### Computed maximum shift of a host atom, defect formation energy and outward shift of the neighbours for a set of point defects in crystals that contain tantalum

This table summarises the maximum shift of a host atom, defect formation energy and outward shift of the neighbours of 12 point defects in crystals that contain tantalum. Each value comes from a PBEsol calculation run in VASP.

| crystal | crystal structure | defect | max. shift of a host atom (Å) | defect formation energy (eV) | mean outward shift of neighbours (Å) |
|---|---|---|---|---|---|
| Ta4NbC5 | R-3m | C vacancy (site 3 of 3), cell of 39 atoms | 0.0 | 0.617 | 0.032 |
| K2TaNbO6 | Pm | O vacancy (site 2 of 5), cell of 29 atoms | 0.2 | 5.431 | 0.157 |
| Ta3Al5 | Pmmm | Ta vacancy (next to 10 Al and 2 Ta), cell of 31 atoms | 0.1 | 1.052 | -0.039 |
| HfTaSi2 | R-3m | Ta-on-Hf antisite, cell of 28 atoms | 0.1 | 1.179 | -0.056 |
| Ta6SnPb | Pm-3 | Pb vacancy, cell of 31 atoms | 0.1 | 3.242 | -0.119 |
| TaCrO4 | Cmmm | Cr-on-Ta antisite, cell of 24 atoms | 0.1 | 2.992 | -0.001 |
| Ta2NbWC4 | P3m1 | Nb-on-Ta antisite (site 1 of 2), cell of 32 atoms | 0.0 | 0.038 | 0.009 |
| Ta3VO10 | P-4 | Ta vacancy (6-fold site), cell of 27 atoms | 1.0 | 18.107 | 0.380 |
| ScTaO4 | Pc | Ta-on-Sc antisite, cell of 24 atoms | 0.1 | 3.746 | -0.063 |
| Cs2TaBr6 | Fm-3m | Cs vacancy, cell of 35 atoms | 0.0 | 2.424 | 0.011 |
| TaAs2 | C2/m | As vacancy (6-fold site), −0.8% biaxial strain in the (010) plane, cell of 35 atoms | 0.2 | 2.826 | -0.050 |
| TaWMo2N4 | P3m1 | Mo-on-Ta antisite, cell of 32 atoms | 0.0 | 1.123 | -0.010 |

In terms of outward shift of the neighbours, the extremes are the Ta vacancy in Ta3VO10 (0.380 Å) and the Pb vacancy in Ta6SnPb (-0.119 Å). The outward shift of the neighbours does not appear to follow the defect formation energy in any consistent way here. Defect energies are given for neutral defects, with atoms exchanged with the pure elements.